For 13 crystals that contain ruthenium, I calculated the formation energy, density and mean nearest-neighbour distance with r2SCAN+D3(BJ) in the unnamed code. The results are in the table below.

| crystal | structure | formation energy (eV/atom) | density (g/cm³) | mean nearest-neighbour distance (Å) |
|---|---|---|---|---|
| Ta2CuRu | Cmmm | −0.1025 | 14.482 | 2.7346 |
| BaCaAlRuO6 | F-43m | −2.5677 | 5.785 | 2.0791 |
| RuP3 | P-1 | −0.6391 | 5.338 | 2.2191 |
| RuO2 | rutile | −1.1899 | 7.129 | 1.9302 |
| RhRu11 | Amm2 | −0.0064 | 12.577 | 2.6240 |
| Ba2AlRuO6 | Fm-3m | −2.5789 | 6.785 | 2.1242 |
| Ca2AlRuO6 | Fm-3m | −2.6061 | 4.694 | 2.0269 |
| Ta2CuRu | P4mm | −0.1445 | 14.457 | 2.6400 |
| CuRuMo2 | Cmmm | 0.1636 | 10.658 | 2.6596 |
| Ti2CuRu | P4mm | −0.2263 | 7.664 | 2.5610 |
| CuRuMo2 | P4mm | 0.2232 | 10.571 | 2.6141 |
| Pd2Ru3Si3Ge2 | Cmmm | −0.3187 | 9.308 | 2.5593 |
| RuSe2 | rutile | −0.2175 | 7.155 | 2.4320 |

There is a general tendency for the formation energy to be higher where the mean nearest-neighbour distance is larger. This does not hold for Ta2CuRu (Cmmm) and CuRuMo2 (P4mm). The mean nearest-neighbour distance of Ta2CuRu (Cmmm) is larger, at 2.7346 Å against 2.6141 Å, but its formation energy is lower, at −0.1025 eV/atom against 0.2232 eV/atom. Comparing Ba2AlRuO6 with RuO2 gives a further counterexample: the mean nearest-neighbour distance is 2.1242 Å for Ba2AlRuO6 and 1.9302 Å for RuO2, whereas the formation energy is −2.5789 eV/atom for Ba2AlRuO6 and −1.1899 eV/atom for RuO2, so the formation energy of Ba2AlRuO6 is lower despite its larger mean nearest-neighbour distance. The formation energy ranges from −2.6061 eV/atom for Ca2AlRuO6 to 0.2232 eV/atom for CuRuMo2 (P4mm).